**Density of states near the Fermi level and mean nearest-neighbour distance of films that contain lithium**

Listed here are 9 films that contain lithium together with their density of states near the Fermi level and mean nearest-neighbour distance, each value having been calculated at the AM05 level in SIESTA.

| crystal | crystal structure | film | DOS within 0.2 eV of the Fermi level (states/eV per atom) | mean nearest-neighbour distance (Å) |
|---|---|---|---|---|
| LiSc(110) | P4/mmm | 12.5 Å | 1.442 | 2.95 |
| RbLi4La(11-20) | P6/mmm | 7.8 Å | 0.726 | 3.20 |
| Li2Mn(0001) | – | 15 Å, Mn at the surface | 0.716 | 2.88 |
| Li3In2(10-11) | R-3m | 3.9 Å | 0.641 | 2.92 |
| Li2Mg(0001) | – | 15 Å, Mg at the surface | 0.519 | 3.05 |
| LiBi(110) | P4/mmm | 18.8 Å | 0.443 | 3.12 |
| Li2Ag(0001) | – | 15 Å, Ag at the surface | 0.376 | 2.82 |
| LiAu2Hg(0001) | – | 7 Å, Au at the surface | 0.347 | 2.78 |
| LiVO2(11-20) | R-3m | 4.1 Å | 0.227 | 1.92 |

At the upper end of the range of densities of states near the Fermi level stands LiSc(110) with 1.442 states/eV per atom, and at the lower end LiVO2(11-20) with 0.227 states/eV per atom. A larger mean nearest-neighbour distance is usually accompanied by a higher density of states near the Fermi level in this table.

An exception is LiBi(110) compared with Li2Mn(0001). Its mean nearest-neighbour distance is larger: 3.12 Å versus 2.88 Å. Its density of states near the Fermi level is lower: 0.443 states/eV per atom versus 0.716 states/eV per atom. Although the mean nearest-neighbour distance of LiSc(110) (2.95 Å) is close to that of Li3In2(10-11) (2.92 Å), the two differ markedly in density of states near the Fermi level, with 1.442 states/eV per atom and 0.641 states/eV per atom.